Computed minimum direct gaps of crystals of space group I-42d

For 16 crystals of space group I-42d, we calculated minimum direct gaps with mBJ as implemented in VASP 6.6.1, and the results are collected below. Before these calculations, the crystal structures were relaxed with a different method, PBEsol. Unlike the other columns, the mean atomic mass needs no calculation, since the formula fixes it.

```
crystal  minimum direct gap (eV)  mean atomic mass (u)
BeSnO2                       1.3                  39.9
CuInS2                       0.7                  60.6
MgCdTe2                      2.6                  98.0
ZnSiAs2                      1.8                  60.8
ZnBeO2                       4.6                  26.6
AlCuTe2                      1.9                  86.4
ZnGeAs2                      1.1                  72.0
LiBO2                       10.4                  12.4
Lu2MgS4                      3.4                  71.8
ZnSnSb2                      0.5                 106.9
GaCuTe2                      1.1                  97.1
GeO2                         6.5                  34.9
ZnSnAs2                      0.8                  83.5
BeSiN2                       5.1                  16.3
LiGaSe2                      3.3                  58.7
AlCuS2                       2.5                  38.7
```

At one end of the minimum direct gap range we find LiBO2 with 10.4 eV, and at the other end ZnSnSb2 with 0.5 eV. On the whole, a crystal with a higher mean atomic mass usually has a smaller minimum direct gap. The tendency does not hold for MgCdTe2 compared with CuInS2. Although the mean atomic mass of MgCdTe2 is higher, at 98.0 u against 60.6 u, its minimum direct gap of 2.6 eV is larger than the 0.7 eV of CuInS2. The same thing happens with Lu2MgS4 and BeSnO2. Here Lu2MgS4 has the higher mean atomic mass, 71.8 u against 39.9 u, yet its minimum direct gap is larger: 3.4 eV for Lu2MgS4 and 1.3 eV for BeSnO2.